Table of electron affinity, minimum direct gap and ionisation energy, films that contain phosphorus

For 11 films that contain phosphorus, electron affinity, minimum direct gap and ionisation energy were calculated with TPSS, using VASP 6.6.1. The results are tabulated below. These calculations start from structures relaxed with PBE.

```
crystal            crystal structure                    film  electron affinity (eV)  minimum direct gap (eV)  ionisation energy (eV)
Al2Ga4Sb4AsP(010)                  –   9 Å, P at the surface                    3.93                     0.77                     4.7
Mg2PCl(11-20)                   P3m1                   7.9 Å                    3.24                     1.76                     5.0
Ga4SbAsP2(100)                     –  8 Å, Sb at the surface                    3.71                     1.78                     5.2
In5As2P3(100)                  I-4m2                   4.3 Å                    3.50                     1.68                     5.2
Al5GaAs4P2(010)                   Cm                  18.0 Å                    4.30                     1.53                     5.3
Ga4AsP2N(100)                      –   8 Å, N at the surface                    3.90                     1.47                     5.4
Ga2AsP(100)                        –  8 Å, As at the surface                    3.72                     1.90                     5.4
Li3PSe4(100)                   I-42m                  14.9 Å                    3.94                     1.56                     5.4
Al2AsP(11-20)                    R3m                  11.9 Å                    4.36                     1.58                     5.6
ZnSiP2(110)                    I-42d                  17.2 Å                    4.57                     1.21                     5.6
AlP(110)                 zinc blende                   3.9 Å                    3.66                     2.61                     6.1
```

At the top of the minimum direct gap range is AlP(110) with 2.61 eV. At the bottom is Al2Ga4Sb4AsP(010) with 0.77 eV. In most pairs of crystals, the one with the larger minimum direct gap has the smaller electron affinity.

Compare Ga2AsP(100) and In5As2P3(100): minimum direct gap is 1.90 eV and 1.68 eV, electron affinity is 3.72 eV and 3.50 eV. So Ga2AsP(100) has the larger minimum direct gap but the larger electron affinity. The same break in the trend shows for Al2AsP(11-20) and Al2Ga4Sb4AsP(010). The minimum direct gap of Al2AsP(11-20) is larger, 1.58 eV against 0.77 eV, while its electron affinity (4.36 eV) is larger than that of Al2Ga4Sb4AsP(010) (3.93 eV).